**Overview of ionisation energy, minimum direct gap and electron affinity in films that contain zinc**

The following 8 films that contain zinc were calculated with PBE+D3(BJ) in SIESTA. The table gives their ionisation energy, minimum direct gap and electron affinity. The calculations use geometries relaxed earlier with PBEsol.

```
crystal          crystal structure    film  ionisation energy (eV)  minimum direct gap (eV)  electron affinity (eV)
ZnSnO3(001)                   C2/m  17.7 Å                     7.5                    1.399                     6.1
ZnSb2O6(001)              P4_2/mnm   4.7 Å                     6.8                    1.310                     5.9
MgZn3S4(100)                Pmn2_1   7.7 Å                     6.1                    3.239                     2.9
ZnGa2S4(101)                 I-42m  13.9 Å                     6.1                    2.130                     3.9
MgZnSeS(11-20)                 R3m   8.0 Å                     6.0                    2.746                     3.3
ZnCdHg4Se6(010)                 Cm  12.8 Å                     5.5                    0.785                     4.7
ZnTe(10-10)               wurtzite   7.4 Å                     5.1                    2.090                     3.0
MgZnO2(11-20)                  R3m   4.9 Å                     5.1                    2.353                     2.9
```

There is an inverse tendency: where the electron affinity is larger, the minimum direct gap is usually smaller. The tendency does not hold for ZnSnO3(001) and ZnCdHg4Se6(010). Although ZnSnO3(001) has a larger electron affinity (6.1 eV against 4.7 eV), its minimum direct gap is larger (1.399 eV against 0.785 eV). Averaged over the 3 crystals that contain magnesium, the minimum direct gap is 2.779 eV. For the rest of the table the mean is 1.543 eV.